Computed electron mean free path at 300 K, phonon-limited resistivity at 300 K, mean nearest-neighbour distance and electron–phonon coupling constant for crystals of space group P4/mmm that contain silver

This table brings together 12 crystals of space group P4/mmm that contain silver and their electron mean free path at 300 K, phonon-limited resistivity at 300 K, mean nearest-neighbour distance and electron–phonon coupling constant. The numbers come from r2SCAN calculations run in the unnamed code.

```
crystal   electron mean free path at 300 K (nm)  resistivity from phonons at 300 K (μΩ cm)  mean nearest-neighbour distance (Å)  electron–phonon coupling λ
Cu5Ag                                        34                                       2.24                                 2.53                       0.151
Al3Co2Ag                                     15                                      13.64                                 2.50                       0.219
SrAgO2                                       15                                      14.65                                 2.25                       0.244
Al3Ni2Ag                                     17                                       7.09                                 2.53                       0.306
In4NiAg                                      15                                       7.66                                 2.71                       0.326
InAg2Au                                      15                                       6.62                                 2.90                       0.411
Al5Ag                                        16                                       4.74                                 2.82                       0.418
In4AgAu                                      14                                       8.78                                 2.85                       0.444
TiAl2Ag                                       6                                      26.89                                 2.81                       0.471
Y3Zn2Ag                                       3                                      46.99                                 3.09                       0.488
In2Ag                                        11                                      10.85                                 2.90                       0.491
AgPt5                                         6                                      16.54                                 2.78                       0.553
```

A larger electron–phonon coupling constant mostly goes with a shorter electron mean free path at 300 K in this table, although the trend is not strict. Al5Ag goes against this: its electron–phonon coupling constant is larger than that of Al3Co2Ag (0.418 against 0.219), yet its electron mean free path at 300 K is longer (16 nm against 15 nm).